## The density and mean nearest-neighbour distance of crystals of four elements

The table lists the density and mean nearest-neighbour distance of 14 crystals of four elements, calculated with PBE in VASP. Only the mean atomic mass is taken directly from the formula.

| crystal | structure | mean atomic mass (u) | density (g/cm³) | mean nearest-neighbour distance (Å) |
|---|---|---|---|---|
| Nb4WCN4 | R3m | 62.4 | 9.6 | 2.181 |
| CuAgN2O4 | Cm | 32.9 | 3.3 | 1.450 |
| Zn3AlInPt3 | Amm2 | 115.4 | 12.1 | 2.615 |
| In3SbAsN | Cm | 92.5 | 5.9 | 2.398 |
| LiTl2FeF6 | P-3m1 | 58.6 | 6.0 | 2.187 |
| Ba2BiSbS6 | C2/m | 79.8 | 4.8 | 2.686 |
| Sr2Zr2As3Cl3 | Amm2 | 68.9 | 4.2 | 2.763 |
| Li4NbSbO6 | C2 | 28.2 | 4.3 | 2.064 |
| Nb2SbO7F | Amm2 | 39.9 | 5.3 | 1.957 |
| ZrHfTi2W8 | P3m1 | 153.0 | 14.1 | 2.789 |
| Mg4SiGe3N8 | P1 | 28.5 | 4.0 | 1.890 |
| TaMnAlNi | F-43m | 80.4 | 10.0 | 2.591 |
| AlInCu2S4 | I-4 | 49.6 | 4.1 | 2.327 |
| GaTlTeSe | Ima2 | 120.2 | 6.6 | 2.746 |

The mean nearest-neighbour distance of ZrHfTi2W8, 2.789 Å, is the largest in the table, and that of CuAgN2O4, 1.450 Å, is the smallest. Crystals with a larger mean nearest-neighbour distance tend to have a higher mean atomic mass as well.

An exception is Sr2Zr2As3Cl3: its mean nearest-neighbour distance is larger than that of Zn3AlInPt3 (2.763 Å against 2.615 Å), yet its mean atomic mass is lower (68.9 u against 115.4 u). Nearly equal in mean nearest-neighbour distance (2.763 Å and 2.789 Å), Sr2Zr2As3Cl3 and ZrHfTi2W8 differ clearly in mean atomic mass (68.9 u and 153.0 u). With PBE, volumes usually come out slightly too large and densities correspondingly slightly too low.